**Mean nearest-neighbour distance and band gap across crystals of space group P4/nmm that contain fluorine**

These are calculated values, not measured ones: mean nearest-neighbour distance and band gap for 11 crystals of space group P4/nmm that contain fluorine, computed with r2SCAN using GPAW 26.7.0.

```
crystal  mean nearest-neighbour distance (Å)  band gap (eV)
YOF                                   2.3089            5.6
BaBrF                                 2.9279            5.4
PbClF                                 2.7163            3.9
SrHF                                  2.5179            3.3
CaHF                                  2.3528            3.1
PbBrF                                 2.7597            3.0
GeClF                                 2.4899            2.8
PbIF                                  2.8294            2.5
MgHF                                  2.0986            2.0
SrMnSbF                               2.6295            0.9
BaAlGeF                               2.6288            0.0
```

Of all entries, BaBrF has the largest mean nearest-neighbour distance (2.9279 Å), while the mean nearest-neighbour distance of MgHF is smallest (2.0986 Å). For this set, knowing the band gap tells you little about the mean nearest-neighbour distance.